**Results: minimum direct gaps for crystals that contain oxygen**

The table below lists the minimum direct gaps of 19 crystals that contain oxygen, which I calculated with PBE+U in Quantum ESPRESSO 7.5. Structure relaxation was done earlier, with PBE. Unlike the other columns, the mean atomic mass follows directly from the formula.

```
crystal            structure  minimum direct gap (eV)  mean atomic mass (u)
Sr2CaHf2O7              I4mm                      4.0                 57.02
TiO2                    Pnma                      3.6                 26.62
MgZnW2O8                  P2                      3.2                 48.78
Sr2HfTiO6               I4/m                      3.0                 49.76
BaSrTi2O6                 Pm                      2.9                 41.67
SiGeO4                  Cmmm                      2.7                 27.45
HfPbO3      cubic perovskite                      2.5                 86.74
YMg2VO6                   Cc                      2.4                 28.45
BaSrTi2O6             P4/mmm                      2.3                 41.67
TiO2                P4_2/mnm                      2.3                 26.62
InCu2BiO4               P2/m                      2.1                 64.36
TiO2                  rutile                      2.1                 26.62
TiSnPb2O6             P4/mmm                      2.1                 67.70
TiSnPb2O6               P4mm                      2.1                 67.70
SnSiO4                  Cmmm                      1.8                 35.13
Mg2ZnCdO4                R3m                      1.5                 36.30
Li3BiO4               Pmn2_1                      1.4                 36.72
TaSbO5                  P2/m                      1.2                 54.67
CuPbOF                P4/nmm                      1.1                 76.44
```

I get the largest minimum direct gap for Sr2CaHf2O7, at 4.0 eV, and the smallest minimum direct gap for CuPbOF, at 1.1 eV. Set side by side, the mean atomic masses and minimum direct gaps of these crystals show no clear pattern. Taking only the 3 crystals that contain hafnium, I get a mean minimum direct gap of 3.2 eV, against 2.2 eV for all other entries. Calculations of this kind leave open whether all these crystals can be made. Some of them exist only on paper.